# Table of effective electron mass and minimum direct gap for crystals of four elements

The table below gives calculated effective electron mass and minimum direct gap for 8 crystals of four elements, obtained with r2SCAN as implemented in the unnamed code.

| crystal | structure | electron mass (mₑ) | minimum direct gap (eV) |
|---|---|---|---|
| LuScSi2O7 | C2 | 2.171 | 5.377 |
| Sr2HfSnO6 | Fm-3m | 0.359 | 4.862 |
| LaLuAl2O6 | P-3m1 | 0.399 | 4.365 |
| CaInAgSe3 | Cm | 0.186 | 0.791 |
| TaSn2BiO6 | Amm2 | 0.997 | 2.776 |
| RbMg2AsSe | I-4m2 | 0.179 | 1.109 |
| Ga2InBN4 | P3m1 | 0.198 | 1.264 |
| SiSnPb2O8 | Immm | 0.151 | 0.422 |

There is a broad tendency for a larger minimum direct gap to go with a larger effective electron mass. One counter-example is Sr2HfSnO6, whose minimum direct gap of 4.862 eV is larger than the 2.776 eV of TaSn2BiO6. Even so, its effective electron mass is smaller, at 0.359 mₑ compared with 0.997 mₑ.

The 5 crystals that contain oxygen have a mean minimum direct gap of 3.560 eV. For the remaining entries the mean is 1.055 eV. At 5.377 eV, the minimum direct gap of LuScSi2O7 is the largest in the table, whereas that of SiSnPb2O8, at 0.422 eV, is the smallest.